Listed are 7 crystals that contain tantalum with their density, formation energy, longitudinal speed of sound and density of states near the Fermi level, all calculated with LDA as implemented in Quantum ESPRESSO.

| crystal | structure | density (g/cm³) | formation energy (eV/atom) | longitudinal speed of sound (km/s) | DOS within 0.2 eV of the Fermi level (states/eV per atom) |
|---|---|---|---|---|---|
| TaSi | Cmmm | 11.5 | −0.29 | 5.3 | 0.4 |
| TaP | rock salt | 11.4 | −0.51 | 5.3 | 0.6 |
| TaInNi2 | Heusler | 12.5 | −0.22 | 4.9 | 0.5 |
| Hf2TaC3 | P-3m1 | 13.8 | −0.95 | 6.6 | 0.2 |
| BaTaO3 | cubic perovskite | 9.2 | −3.29 | 6.2 | 0.2 |
| TaC | rock salt | 14.9 | −0.68 | 6.8 | 0.3 |
| Ta2PtW | P4/mmm | 19.1 | −0.29 | 4.6 | 0.8 |

Among these crystals, the highest longitudinal speed of sound belongs to TaC and the lowest longitudinal speed of sound to Ta2PtW. Crystals with a higher density of states near the Fermi level mostly have a lower longitudinal speed of sound, though not without exception. Compare TaC with BaTaO3: the density of states near the Fermi level is 0.3 states/eV per atom against 0.2 states/eV per atom, while the longitudinal speed of sound is 6.8 km/s against 6.2 km/s, so the longitudinal speed of sound of TaC is higher despite its higher density of states near the Fermi level.